# Crystals that contain strontium compared by formation energy and density of states near the Fermi level

For 11 crystals that contain strontium, we calculated the formation energy and density of states near the Fermi level with PBEsol, using VASP, and collect the results here. Unlike the other columns, the mean atomic mass follows directly from the formula.

```
crystal	structure	formation energy (eV/atom)	mean atomic mass (u)	DOS within 0.2 eV of the Fermi level (states/eV per atom)
SrPt3O6	Cmmm	-1.11	76.89	0.167
Sr2TaFeO6	P4/mmm	-2.69	50.80	0.268
SrPd	Cmcm	-0.54	97.02	0.268
SrTiNi2Sb2	R3m	-0.63	82.73	0.286
SrNb2SnO6	P4/mmm	-2.50	48.81	0.342
Sr2CrO4	I4/mmm	-2.65	41.60	0.374
SrPd2AsP	I4mm	-0.84	81.27	0.377
SrCaSn2Se6	P4/mmm	-0.63	83.89	0.456
Sr2NbAsTe6	P-3m1	-0.57	110.87	0.463
SrRuO3	I4/mcm	-1.91	47.34	0.547
SrRu2SnO6	Imm2	-1.48	50.45	0.644
```

Broadly, a higher formation energy goes with a higher mean atomic mass in this set. Compare SrRuO3 and Sr2TaFeO6: SrRuO3 has the higher formation energy, -1.91 eV/atom against -2.69 eV/atom, yet its mean atomic mass of 47.34 u is lower than the 50.80 u found for Sr2TaFeO6. The 6 crystals that contain oxygen have a mean formation energy of -2.06 eV/atom, the others -0.64 eV/atom. Of all entries, SrPd has the highest formation energy, at -0.54 eV/atom, and Sr2TaFeO6 the lowest, at -2.69 eV/atom.